## Maximum gap near the Fermi level and defect formation energy of point defects in crystals that contain selenium from calculation

Below are 14 point defects in crystals that contain selenium. Their maximum gap near the Fermi level and defect formation energy come from PBE+D3(BJ) calculations carried out in VASP.

| crystal | crystal structure | defect | max. gap near the Fermi level (eV) | defect formation energy (eV) |
|---|---|---|---|---|
| GaSe | R3m | Ga vacancy (site 2 of 2), −1% biaxial strain in the (0001) plane, cell of 27 atoms | 1.149 | 2.38 |
| GaIn3Se4 | P3m1 | Ga-on-In antisite (site 3 of 3), cell of 32 atoms | 0.309 | -0.11 |
| Ga3InSe2S2 | P3m1 | Se vacancy (next to 3 In), cell of 31 atoms | 0.666 | 1.46 |
| GaIn3TeSe3 | P3m1 | Se vacancy (site 3 of 3), cell of 31 atoms | 0.263 | 2.35 |
| Sn2SeS3 | P3m1 | S-on-Sn antisite (site 2 of 4), cell of 36 atoms | 0.762 | 2.22 |
| WMoSe2S2 | P3m1 | W-on-Mo antisite (next to 6 Se), cell of 36 atoms | 0.747 | 0.36 |
| Ga4SeS3 | P3m1 | Se-on-S antisite (site 1 of 3), cell of 32 atoms | 1.327 | 0.33 |
| ZrSnSe2S2 | P3m1 | Se-on-S antisite (next to 3 Zr), cell of 24 atoms | 0.324 | 0.49 |
| HfSnSe2S2 | Pm | Se-on-Sn antisite, cell of 24 atoms | 0.382 | 1.34 |
| Sb2TeSe2 | R3m | Sb-on-Se antisite (3-fold site), cell of 35 atoms | 0.223 | 0.98 |
| HfSnSe4 | P-3m1 | H interstitial, cell of 25 atoms | 0.205 | 0.62 |
| In4TeSe2S | P3m1 | Te vacancy, cell of 31 atoms | 0.372 | 1.44 |
| Bi2Sb2Te3Se3 | Pm | Se vacancy (next to 2 Bi and 4 Sb), cell of 29 atoms | 0.353 | 1.94 |
| WMoSe3S | P3m1 | Se-on-W antisite, −2% biaxial strain in the (0001) plane, cell of 24 atoms | 0.394 | 5.71 |

The defect formation energy ranges from -0.11 eV for the Ga-on-In antisite in GaIn3Se4 to 5.71 eV for the Se-on-W antisite in WMoSe3S. In this table, the defect formation energy and the maximum gap near the Fermi level show no clear relation. Although the defect formation energy of the Ga vacancy in GaSe (2.38 eV) is close to that of the Se vacancy in GaIn3TeSe3 (2.35 eV), their maximum gaps near the Fermi level differ clearly: 1.149 eV against 0.263 eV.